This table covers transverse speed of sound and volume per atom for 9 crystals of space group C2. The numbers come from calculations. They were run in VASP with PBE.

```
crystal	transverse speed of sound (km/s)	volume per atom (Å³)
Ta2Nb3N5	4.6	10.9
ScInGe2O7	3.2	13.2
Si2GeO6	3.4	13.7
Na2BiSbO4	1.9	16.1
Ti2GeO6	2.3	18.2
Mg2C2S3O3	2.1	18.6
In2SeS2	2.0	24.2
Si2TeS3	2.3	26.5
HfSnTe2Se2	1.0	38.4
```

Ta2Nb3N5 has the highest transverse speed of sound in the table, at 4.6 km/s. HfSnTe2Se2 has the lowest, at 1.0 km/s. A larger volume per atom mostly goes with a lower transverse speed of sound. The link is not strict. An exception is Si2TeS3 compared with Na2BiSbO4. Its volume per atom is larger: 26.5 Å³ versus 16.1 Å³. Its transverse speed of sound is higher: 2.3 km/s versus 1.9 km/s.